Crystals that contain lanthanum: formation energy, density and mean nearest-neighbour distance

The table lists formation energy, density and mean nearest-neighbour distance for 6 crystals that contain lanthanum, calculated with PBEsol in the unnamed code. Unlike the other quantities, the mean atomic mass requires no calculation beyond the formula.

```
crystal     structure  formation energy (eV/atom)  density (g/cm³)  mean nearest-neighbour distance (Å)  mean atomic mass (u)
LaMg2        P6_3/mmc                     −0.0922            3.803                                 3.21                  62.5
La2TiAlSe6     P4/mmm                     −1.2339            5.881                                 2.63                  82.6
La6MgAl        P4/mmm                     −0.1096            6.054                                 3.46                 110.6
La2ScBiO6      P4/mmm                     −2.4792            6.989                                 2.21                  62.8
LaTaO4           P2_1                     −3.2060            8.529                                 2.06                  64.0
LaYPt4Pb4        P4mm                     −0.4431           12.813                                 2.80                 183.7
```

The largest mean nearest-neighbour distance in the table belongs to La6MgAl (3.46 Å), the smallest mean nearest-neighbour distance to LaTaO4 (2.06 Å). A higher formation energy mostly goes with a larger mean nearest-neighbour distance in this set. The tendency does not hold in every case. Compare LaMg2 and La6MgAl: the former has the higher formation energy (−0.0922 eV/atom against −0.1096 eV/atom), but its mean nearest-neighbour distance is smaller (3.21 Å against 3.46 Å).